For 6 crystals of space group R-3m, the Fermi velocity and density of states near the Fermi level were calculated at the optB86b-vdW level using VASP. The results are collected in the following table. Before the calculations, each structure was relaxed using r2SCAN. The mean atomic mass follows from the formula alone and is not computed.

```json
[
  {"crystal": "Ca2N", "mean Fermi velocity (×10⁵ m/s)": 4.61, "mean atomic mass (u)": 31, "DOS within 0.2 eV of the Fermi level (states/eV per atom)": 0.301},
  {"crystal": "CoPdO2", "mean Fermi velocity (×10⁵ m/s)": 5.13, "mean atomic mass (u)": 49, "DOS within 0.2 eV of the Fermi level (states/eV per atom)": 0.167},
  {"crystal": "Y2C", "mean Fermi velocity (×10⁵ m/s)": 2.13, "mean atomic mass (u)": 63, "DOS within 0.2 eV of the Fermi level (states/eV per atom)": 0.926},
  {"crystal": "CoPtO2", "mean Fermi velocity (×10⁵ m/s)": 5.63, "mean atomic mass (u)": 72, "DOS within 0.2 eV of the Fermi level (states/eV per atom)": 0.205},
  {"crystal": "TaNbSi2", "mean Fermi velocity (×10⁵ m/s)": 4.85, "mean atomic mass (u)": 83, "DOS within 0.2 eV of the Fermi level (states/eV per atom)": 0.644},
  {"crystal": "TaNbAs2", "mean Fermi velocity (×10⁵ m/s)": 4.79, "mean atomic mass (u)": 106, "DOS within 0.2 eV of the Fermi level (states/eV per atom)": 0.879}
]
```

The density of states near the Fermi level is highest for Y2C and lowest for CoPdO2, at 0.926 states/eV per atom and 0.167 states/eV per atom respectively. Crystals with a higher Fermi velocity tend to have a lower density of states near the Fermi level. An exception: CoPtO2 has a higher Fermi velocity than CoPdO2 (5.63 ×10⁵ m/s and 5.13 ×10⁵ m/s), but the density of states near the Fermi level of CoPtO2, 0.205 states/eV per atom, is higher than that of CoPdO2, 0.167 states/eV per atom.